## Results for crystals that contain hafnium: volume per atom and density

Below are 10 crystals that contain hafnium. Their volume per atom and density come from PBEsol calculations run in Quantum ESPRESSO. The mean atomic mass needs no calculation of the crystal. It is fixed by the chemical formula.

| crystal | volume per atom (Å³) | mean atomic mass (u) | density (g/cm³) |
|---|---|---|---|
| ZrHfAlPd (F-43m) | 17.822 | 100.8 | 9.4 |
| HfPt (P4/mmm) | 17.605 | 186.8 | 17.6 |
| Hf2TlC (P6_3/mmc) | 17.367 | 143.3 | 13.7 |
| HfTaPb2O6 (Fm-3m) | 13.580 | 87.0 | 10.6 |
| SrHfO3 (Cmcm) | 13.512 | 62.8 | 7.7 |
| La4Zr2HfO12 (R-3) | 13.475 | 58.3 | 7.2 |
| SrCaHfRuO6 (I-4) | 12.328 | 50.3 | 6.8 |
| HfSnO4 (I4_1/a) | 11.254 | 60.2 | 8.9 |
| Hf3TiO8 (I-42m) | 10.751 | 59.3 | 9.2 |
| Li8HfO6 (R-3) | 8.753 | 22.0 | 4.2 |

On the whole, the volume per atom rises with the mean atomic mass: where the mean atomic mass is higher, the volume per atom tends to be larger too. This does not hold for HfSnO4 against La4Zr2HfO12. With 60.2 u its mean atomic mass is higher than the 58.3 u of La4Zr2HfO12, but its volume per atom is smaller: 11.254 Å³ compared with 13.475 Å³. The 7 crystals that contain oxygen have a mean volume per atom of 11.950 Å³, the others one of 17.598 Å³.